Here we give the longitudinal speed of sound and Poisson's ratio for 10 crystals that contain oxygen. These are calculated values, obtained with MACE-MPA-0+D3(BJ) in MACE.

\begin{tabular}{lrr}
\hline
crystal & longitudinal speed of sound (km/s) & Poisson's ratio \\
\hline
Sr2HfGeO6 (Fm-3m) & 6.70 & 0.247 \\
MgGeO3 (Pnma) & 8.31 & 0.249 \\
MgZnSiGeO6 (Cc) & 5.49 & 0.235 \\
ZrO2 (P4\_2/nmc) & 6.63 & 0.374 \\
NaLiTa2O6 (Fm-3m) & 7.10 & 0.277 \\
Ca6Si2SO (C2/m) & 5.89 & 0.295 \\
NbAsO4 (P-1) & 4.67 & 0.188 \\
ScAgPt3O8 (R3m) & 4.58 & 0.402 \\
Sr2ZrPdO6 (Fm-3m) & 6.35 & 0.298 \\
YBiS2O (P4/nmm) & 4.49 & 0.311 \\
\hline
\end{tabular}

NbAsO4 and ScAgPt3O8 mark the lower and upper limits of the Poisson's ratio, with 0.188 and 0.402 respectively. We see no consistent pattern linking Poisson's ratio to longitudinal speed of sound among these crystals. The 3 crystals that contain germanium have a mean Poisson's ratio of 0.244, compared with 0.306 for the rest.

Whether all of these crystals can be made is not something calculations of this kind can answer. Some of them exist only on paper.